# Calculated elastic constant C33 and elastic constant C44 of crystals of space group P6/mmm that contain boron

The elastic constant C33 and elastic constant C44 of 11 crystals of space group P6/mmm that contain boron were calculated with r2SCAN, using the unnamed plane-wave code, and are collected in the table.

| crystal | C33 (GPa) | C44 (GPa) |
|---|---|---|
| MgB2 | 275 | 75 |
| ThRu3B2 | 404 | 89 |
| ThLaRu6B4 | 374 | 91 |
| LaRu3B2 | 364 | 98 |
| MoB2 | 408 | 157 |
| YB2 | 355 | 168 |
| ScNbB4 | 435 | 247 |
| ZrNbB4 | 456 | 251 |
| HfNbB4 | 467 | 255 |
| ZrB2 | 443 | 256 |
| TiB2 | 471 | 266 |

Where the elastic constant C33 is higher, the elastic constant C44 is mostly higher too. The tendency does not hold for ThRu3B2 and YB2. Although ThRu3B2 has the higher elastic constant C33 of the two (404 GPa, 355 GPa), its elastic constant C44 of 89 GPa is lower than the 168 GPa of YB2.

TiB2 has the highest elastic constant C44 in the table (266 GPa) and MgB2 the lowest (75 GPa). Splitting the table, the 3 crystals that contain ruthenium average 93 GPa in elastic constant C44, while the others average 209 GPa.